The table below covers 16 crystals that contain phosphorus and gives the Young's modulus and density of each. GFN1-xTB calculations in tblite supply every value.

```json
[
  {"crystal": "Al6AsP5", "structure": "Pmm2", "Young's modulus (GPa)": 92, "density (g/cm³)": 2.53},
  {"crystal": "B4P3N", "structure": "P-43m", "Young's modulus (GPa)": 377, "density (g/cm³)": 3.02},
  {"crystal": "Al3Ga2As2P3", "structure": "Cm", "Young's modulus (GPa)": 89, "density (g/cm³)": 3.49},
  {"crystal": "Al4Ga3InAs2P6", "structure": "Pm", "Young's modulus (GPa)": 82, "density (g/cm³)": 3.55},
  {"crystal": "AlGaInP3", "structure": "C222", "Young's modulus (GPa)": 88, "density (g/cm³)": 3.64},
  {"crystal": "Al3InAs2P2", "structure": "Pm", "Young's modulus (GPa)": 71, "density (g/cm³)": 3.75},
  {"crystal": "Al2In2AsP3", "structure": "Pmm2", "Young's modulus (GPa)": 66, "density (g/cm³)": 3.95},
  {"crystal": "Ga3In2P5", "structure": "C2", "Young's modulus (GPa)": 90, "density (g/cm³)": 4.17},
  {"crystal": "AlIn5P6", "structure": "P3m1", "Young's modulus (GPa)": 68, "density (g/cm³)": 4.25},
  {"crystal": "AlGa3SbAs2P", "structure": "Pm", "Young's modulus (GPa)": 75, "density (g/cm³)": 4.64},
  {"crystal": "AlGa2In3As3P3", "structure": "Cm", "Young's modulus (GPa)": 66, "density (g/cm³)": 4.76},
  {"crystal": "In4P3N", "structure": "R3m", "Young's modulus (GPa)": 64, "density (g/cm³)": 4.83},
  {"crystal": "In4AsP3", "structure": "Pm", "Young's modulus (GPa)": 60, "density (g/cm³)": 4.83},
  {"crystal": "In7As2P5", "structure": "C2", "Young's modulus (GPa)": 57, "density (g/cm³)": 4.88},
  {"crystal": "AlGa7As6P2", "structure": "R3", "Young's modulus (GPa)": 88, "density (g/cm³)": 4.98},
  {"crystal": "In2AsP", "structure": "Pmm2", "Young's modulus (GPa)": 50, "density (g/cm³)": 5.11}
]
```

In2AsP shows the lowest Young's modulus (50 GPa), while B4P3N shows the highest (377 GPa). As a rule, though not without exceptions, the Young's modulus is lower where the density is higher. AlGa7As6P2 and Al2In2AsP3 run against this tendency: AlGa7As6P2 has the higher density (4.98 g/cm³ against 3.95 g/cm³), yet its Young's modulus is higher (88 GPa against 66 GPa). Averaged over the 11 crystals that contain indium, the Young's modulus comes to 69 GPa. The other crystals give a mean of 144 GPa.

Some of these crystals exist only on paper, and the calculations do not show whether all of them can be made.